# Computed mean nearest-neighbour distance, density and formation energy for crystals of space group P6/mmm that contain boron

The table below lists the mean nearest-neighbour distance, density and formation energy of 8 crystals of space group P6/mmm that contain boron, all calculated with PET-OMat-S in UPET 0.3.1.

```
crystal,mean nearest-neighbour distance (Å),density (g/cm³),formation energy (eV/atom)
AlB2,1.95,3.144,-0.032
CrB2,1.91,5.393,-0.342
ScCo3B2,2.18,6.578,-0.543
YNi4B,2.25,7.494,-0.485
YCo4B,2.25,7.566,-0.291
YPd4B,2.43,8.983,-0.630
WB2,1.98,12.756,-0.064
YPt4B,2.45,14.866,-0.793
```

No crystal in the table has a formation energy above that of AlB2, which comes to -0.032 eV/atom, and none falls below that of YPt4B, at -0.793 eV/atom. A larger mean nearest-neighbour distance tends to go with a lower formation energy in this table.

One pair that breaks the pattern is WB2 and CrB2. Although WB2 has a larger mean nearest-neighbour distance (1.98 Å, compared with 1.91 Å for CrB2), its formation energy is higher (-0.064 eV/atom, compared with -0.342 eV/atom). A mean formation energy of -0.550 eV/atom for the 4 crystals that contain yttrium compares with -0.245 eV/atom for all the others. Moving one element down its group, the formation energy falls at every step: YNi4B -0.485 eV/atom, YPd4B -0.630 eV/atom, YPt4B -0.793 eV/atom.